# Calculated lattice parameter a and density of crystals with the rock-salt structure

The following values of lattice parameter a and density for 10 crystals with the rock-salt structure are calculated, not measured. The calculations used BLYP as implemented in VASP. Unlike the other columns, the mean atomic mass is fixed by the formula and was not calculated.

```
crystal  mean atomic mass (u)  a (Å)  density (g/cm³)
ZrB                     51.02   4.96            5.537
ZrN                     52.62   4.65            6.951
FeO                     35.92   4.37            5.736
PbS                    119.63   6.14            6.871
TiTe                    87.73   5.79            6.010
InP                     72.90   5.69            5.268
BiTe                   168.29   6.69            7.480
MnO                     35.47   4.50            5.171
BaS                     84.70   6.56            3.978
NaI                     74.95   6.66            3.365
```

There is a broad tendency for the mean atomic mass and the lattice parameter a to rise together, with some exceptions. PbS and NaI run against this trend. The mean atomic mass of PbS is higher (119.63 u versus 74.95 u), while its lattice parameter a is smaller (6.14 Å versus 6.66 Å). BiTe has the largest lattice parameter a in the table, at 6.69 Å, while FeO has the smallest, at 4.37 Å.